Crystals with the cubic perovskite structure that contain oxygen compared by refractive index at 193 nm and Poisson's ratio

For 17 crystals with the cubic perovskite structure that contain oxygen, the refractive index at 193 nm and Poisson's ratio were calculated with r2SCAN, using VASP, and the results are collected in the following table.

| crystal | refractive index at 193 nm | Poisson's ratio |
|---|---|---|
| BaNbO3 | 1.211 | 0.28 |
| SrTiO3 | 1.637 | 0.23 |
| CaTiO3 | 1.867 | 0.25 |
| TiGeO3 | 1.893 | 0.30 |
| GeSiO3 | 2.014 | 0.26 |
| BaMoO3 | 2.063 | 0.29 |
| SrSiO3 | 2.151 | 0.21 |
| SnPbO3 | 2.166 | 0.27 |
| LaAlO3 | 2.181 | 0.23 |
| SrGeO3 | 2.260 | 0.21 |
| MoPbO3 | 2.341 | 0.38 |
| GdGaO3 | 2.505 | 0.27 |
| LaGaO3 | 2.549 | 0.26 |
| PbZrO3 | 2.567 | 0.29 |
| HfPbO3 | 2.582 | 0.28 |
| BaSnO3 | 2.623 | 0.23 |
| YAlO3 | 2.694 | 0.22 |

Within this set of crystals, the refractive index at 193 nm does not appear to depend on the Poisson's ratio in any systematic way. The mean refractive index at 193 nm is 1.799 among the 3 crystals that contain titanium and 2.279 among those that do not. At the extremes of the table are YAlO3, whose refractive index at 193 nm of 2.694 is the highest refractive index at 193 nm listed, and BaNbO3, whose refractive index at 193 nm of 1.211 is the lowest refractive index at 193 nm.